Table: band gap and electron affinity for films with (110) faces

Each row of the table is one of 12 films with (110) faces. The band gap and electron affinity are given for each. The calculations used PBE and were run in GPAW. Before these calculations, each structure was relaxed with LDA.

```
crystal,crystal structure,film,band gap (eV),electron affinity (eV)
CaF2(110),fluorite,20.7 Å,5.73,0.9
CsCl(110),–,"8 Å, Cs at the surface",4.45,0.9
ScAlN2(110),P4/mmm,12.8 Å,1.22,2.3
MgO(110),zinc blende,9.6 Å,3.03,2.5
GaPO4(110),C222_1,4.8 Å,4.60,3.5
InP(110),–,"12 Å, P at the surface",1.19,4.0
Sn(110),diamond,"11.8 Å, H-capped",0.47,4.0
ZnSnP2(110),I-42d,3.9 Å,1.17,4.1
In4Se3(110),Pnnm,9.3 Å,0.21,4.3
SiO2(110),C222_1,12.9 Å,2.35,4.4
ZrSnS4(110),Imma,7.6 Å,0.97,5.1
CdO(110),zinc blende,10.6 Å,0.41,5.2
```

In this table, 3 crystals contain tin. Their mean electron affinity is 4.4 eV. The remaining crystals average 3.1 eV. A rough rule holds in this set. A larger electron affinity tends to come with a smaller band gap. Treat it as a tendency only. Not every pair follows the trend. For SiO2(110) the electron affinity is 4.4 eV and the band gap is 2.35 eV. For Sn(110) they are 4.0 eV and 0.47 eV. So SiO2(110) has the larger electron affinity, but its band gap is larger.